**Calculated Debye temperature, Young's modulus and density for crystals of space group Pmm2 that contain phosphorus**

Here I have collected Debye temperature, Young's modulus and density for 12 crystals of space group Pmm2 that contain phosphorus. All values were calculated with PBEsol, using the unnamed code.

```
crystal	elastic Debye temperature (K)	Young's modulus (GPa)	density (g/cm³)
Ta2WMoP4	487.9	351	10.719
TaWMo2P4	514.1	351	9.752
In6Sb3AsP2	222.7	62	5.446
In3As2P	251.5	72	5.336
Ga6Sb3AsP2	306.1	94	5.193
GaInAsP	309.3	93	5.034
AlGa3Sb3P	288.8	85	4.985
AlGaSbP	337.8	94	4.264
Al6Sb5P	304.2	79	4.032
Al3InSbAsP2	346.2	91	3.893
Al4SbAsP2	400.3	99	3.310
Al5InP6	466.8	110	2.845
```

- On the whole, the Young's modulus rises with the Debye temperature: where the Debye temperature is higher, the Young's modulus is mostly higher too.
- The tendency does not hold for Al3InSbAsP2 and Ga6Sb3AsP2. Although Al3InSbAsP2 has the higher Debye temperature, 346.2 K compared with 306.1 K, its Young's modulus of 91 GPa is lower than the 94 GPa of Ga6Sb3AsP2.
- The 7 crystals that contain antimony have a mean Young's modulus of 86 GPa, the others one of 195 GPa.